Here I report calculated Young's modulus, elastic constant C12 and maximum zone-centre phonon frequency without LO shift for 7 crystals that contain lithium. All values come from PBEsol calculations carried out in VASP.

| crystal | structure | Young's modulus (GPa) | C12 (GPa) | max. phonon at Γ, no LO shift (cm⁻¹) |
|---|---|---|---|---|
| KLiS | P4/nmm | 47.53 | 12.18 | 410.41 |
| LiAgSe | half-Heusler | 51.20 | 43.89 | 236.74 |
| Li2Se | antifluorite | 64.54 | 18.86 | 351.83 |
| Li2NbBiO6 | R3 | 76.09 | 83.23 | 714.41 |
| LiFeN | P6_3mc | 122.05 | 161.17 | 750.04 |
| LiF | rock salt | 130.00 | 45.37 | 314.88 |
| Li2ZrWO6 | P4/m | 212.44 | 110.58 | 874.17 |

The Young's modulus ranges from 47.53 GPa for KLiS to 212.44 GPa for Li2ZrWO6. In general, the Young's modulus is higher where the elastic constant C12 is higher, although the trend is not strict. Compare LiAgSe and Li2Se. The elastic constant C12 of LiAgSe is higher (43.89 GPa against 18.86 GPa), but its Young's modulus is lower (51.20 GPa against 64.54 GPa), contrary to the tendency.